Here we look at 16 crystals of space group P3m1. For each one, the formation energy, volume per atom and density were calculated with PET-OMat-S, using UPET.

```
crystal      formation energy (eV/atom)  volume per atom (Å³)  density (g/cm³)
TaBC2                             0.568                 10.48             8.54
Ni2Ag7Sn3                         0.160                 18.77             9.06
In3As2N                           0.050                 24.80             5.67
Si5Ge3                            0.026                 21.55             3.45
PdPt2Mo3Si3                      -0.001                 17.53             9.14
AlIn2SbAs2                       -0.207                 29.63             4.93
Be2CdHgSe4                       -0.478                 23.37             5.75
ZnBePbSe3                        -0.525                 25.50             5.63
Zn4Hg2SeS5                       -0.548                 22.85             5.46
VCrMo4N6                         -0.600                  9.57             8.25
Ta2NbCrN4                        -0.709                 12.51             9.34
Sr3SiSe                          -0.763                 35.51             3.46
NbVN                             -0.831                 12.33             7.08
Ti4WCN4                          -1.064                 10.09             7.30
ZrTaNbN3                         -1.229                 11.31             9.97
ZrHfCN                           -1.271                 12.39             9.91
```

The highest density in this table is that of ZrTaNbN3, 9.97 g/cm³, while the lowest is that of Si5Ge3, 3.45 g/cm³. The volume per atom and the density tend to move in opposite directions in this table, although not without exception.

Compared with Ti4WCN4, Ta2NbCrN4 has the larger volume per atom (12.51 Å³ against 10.09 Å³), yet its density of 9.34 g/cm³ is higher than the 7.30 g/cm³ of Ti4WCN4. Although the atoms in Ta2NbCrN4 take up more room than those in Ti4WCN4, Ta2NbCrN4 is denser. This is because its mean atomic mass is 70.35 u, compared with 44.33 u for Ti4WCN4, and density is simply mean atomic mass over volume per atom. Compare NbVN with ZrHfCN. Their volume per atom is almost identical, at 12.33 Å³ and 12.39 Å³, yet the density is 7.08 g/cm³ for NbVN and 9.91 g/cm³ for ZrHfCN. Among the crystals in the table, 3 contain tantalum. Their mean density is 9.28 g/cm³, whereas the mean for the others is 6.55 g/cm³.